### Computed values for films with (10-10) faces: surface energy, mean nearest-neighbour distance and work function

Below are the surface energy, mean nearest-neighbour distance and work function of 11 films with (10-10) faces. None of these numbers comes from experiment. They were all calculated in VASP at the PBE level.

| crystal | crystal structure | film | surface energy (J/m²) | mean nearest-neighbour distance (Å) | work function (eV) |
|---|---|---|---|---|---|
| RbC8(10-10) | P6/mmm | 17.2 Å | 2.334 | 1.619 | 2.817 |
| Ti3CN2(10-10) | P-3m1 | 10.5 Å | 2.944 | 2.021 | 3.853 |
| Ti2CN(10-10) | P-3m1 | 7.8 Å | 2.371 | 2.084 | 2.975 |
| CoPd(10-10) | R-3m | 6.2 Å | 1.607 | 2.486 | 4.803 |
| CuSe(10-10) | NiAs type | 6.7 Å | 0.342 | 2.516 | 5.353 |
| PdSb(10-10) | NiAs type | 10.7 Å | 0.669 | 2.720 | 4.546 |
| Pt(10-10) | hcp | 4.8 Å | 1.326 | 2.755 | 5.556 |
| Mg2Zn(10-10) | P-62m | 9.3 Å | 0.681 | 2.801 | 3.597 |
| Na3Sb(10-10) | P6_3/mmc | 9.3 Å | 0.598 | 2.985 | 3.134 |
| InCd3(10-10) | R-3m | 3.9 Å | 0.410 | 3.063 | 3.832 |
| LaY(10-10) | R-3m | 6.4 Å | 0.907 | 3.406 | 2.999 |

A rough rule holds in this set. A larger mean nearest-neighbour distance tends to come with a lower surface energy. Treat it as a tendency only. Not every pair follows the trend. For LaY(10-10) the mean nearest-neighbour distance is 3.406 Å and the surface energy is 0.907 J/m². For CuSe(10-10) they are 2.516 Å and 0.342 J/m². So LaY(10-10) has the larger mean nearest-neighbour distance, but its surface energy is higher. The mean nearest-neighbour distance of CoPd(10-10) is 2.486 Å. That of CuSe(10-10) is 2.516 Å, almost the same. The surface energy values are 1.607 J/m² and 0.342 J/m². These differ clearly. Compare two groups. Group one: the 3 crystals that contain carbon, with a mean surface energy of 2.550 J/m². Group two: the rest, with 0.818 J/m². Start with the extremes. Ti3CN2(10-10) has the highest surface energy in the table, at 2.944 J/m². CuSe(10-10) has the lowest, at 0.342 J/m².